# Crystals of three elements: minimum direct gap and mean nearest-neighbour distance

All values below are calculated results, not measurements: minimum direct gap and mean nearest-neighbour distance of 8 crystals of three elements, obtained with PBE using SIESTA.

```
crystal,structure,minimum direct gap (eV),mean nearest-neighbour distance (Å)
HfTiO4,Pnc2,3.1,1.92
CaCN2,R-3m,4.3,1.56
H4NF,P6_3mc,6.4,1.16
Ba2ZnN2,I4/mmm,0.6,2.18
Zn3BeS4,P3m1,2.7,2.27
ScPdSb,half-Heusler,1.1,2.77
Na3AsS4,P-42_1c,1.3,2.49
LiBiS2,R-3m,1.4,2.77
```

Sorting by minimum direct gap roughly reverses the order by mean nearest-neighbour distance, with a larger minimum direct gap usually meaning a smaller mean nearest-neighbour distance. LiBiS2 and Ba2ZnN2 do not fit the tendency. The minimum direct gap of LiBiS2 is larger (1.4 eV against 0.6 eV), while its mean nearest-neighbour distance is larger (2.77 Å against 2.18 Å).